**Calculated elastic constant C33, bulk modulus and maximum zone-centre phonon frequency without LO shift of crystals of three elements**

We calculated the elastic constant C33, bulk modulus and maximum zone-centre phonon frequency without LO shift of 16 crystals of three elements with PET-OMat-S in UPET. The results are collected in the table below.

| crystal | C33 (GPa) | bulk modulus (GPa) | max. phonon at Γ, no LO shift (cm⁻¹) |
|---|---|---|---|
| PbSnS3 (R3m) | 5 | 14.6 | 314.11 |
| BaPd2Sb2 (P4/mmm) | 74 | 56.3 | 174.29 |
| Li3PO4 (I-42m) | 101 | 73.3 | 963.77 |
| Mn2ZnAg (P4/mmm) | 113 | 85.6 | 210.19 |
| AlCuAg (P3m1) | 189 | 107.2 | 308.99 |
| CdCo2O3 (P3m1) | 203 | 112.3 | 549.18 |
| Zr3Sn3N8 (R3) | 189 | 117.9 | 741.01 |
| Ti2BrN (P-6m2) | 273 | 122.2 | 426.21 |
| Mn2Co2N (P4/mmm) | 378 | 143.9 | 726.53 |
| AlAgO2 (R-3m) | 431 | 150.7 | 665.74 |
| ZrFe2Ge2 (I4/mmm) | 181 | 153.6 | 338.63 |
| Al4Co3Ni (R3) | 250 | 155.6 | 395.65 |
| NbGaNi2 (P4/mmm) | 220 | 173.0 | 235.21 |
| NiPtSi (P6_3/mmc) | 188 | 200.7 | 369.12 |
| TiTaW2 (P4/mmm) | 260 | 205.0 | 246.79 |
| Hf4VN5 (R-3m) | 402 | 245.5 | 545.10 |

The table shows a tendency for the bulk modulus to increase with the elastic constant C33. Some crystals do not fit this tendency. Ti2BrN and NiPtSi do not follow this tendency. Ti2BrN has the higher elastic constant C33 (273 GPa against 188 GPa), but its bulk modulus is lower (122.2 GPa against 200.7 GPa). If we take the 3 crystals that contain nickel, their average bulk modulus is 176.4 GPa. The remaining crystals average 122.2 GPa.